**Computed shear modulus, transverse speed of sound and formation energy for crystals of space group Cm**

The table lists shear modulus, transverse speed of sound and formation energy for 10 crystals of space group Cm, calculated with SevenNet-l3i5 in SevenNet 0.13.0. The mass column is derived from the formula alone.

```
crystal      shear modulus (GPa)  transverse speed of sound (km/s)  formation energy (eV/atom)  mean atomic mass (u)
Hg4TeSeS2                    9.7                             1.150                       -0.14                134.13
Cd3HgTe2S2                  12.0                             1.451                       -0.41                107.14
AlIn4Sb5                    13.1                             1.593                       -0.13                109.51
Cu2SnS3                     17.1                             1.931                       -0.29                 57.00
Na4SiGeO6                   29.8                             3.217                       -2.08                 24.06
Ni3AgSn2Sb                  30.0                             1.866                       -0.13                 91.88
Al2In3As3P2                 30.9                             2.655                       -0.36                 68.51
NbVW2                       53.6                             2.005                       -0.05                127.88
NbW2Mo2                     60.7                             2.144                       -0.09                130.50
TaNb2CN2                   157.6                             3.967                       -0.78                 67.80
```

In most pairs of crystals, the one with the higher transverse speed of sound also has the higher shear modulus. Na4SiGeO6 and NbVW2 go against this tendency. Na4SiGeO6 has the higher transverse speed of sound (3.217 km/s against 2.005 km/s), yet its shear modulus is lower: 29.8 GPa against 53.6 GPa.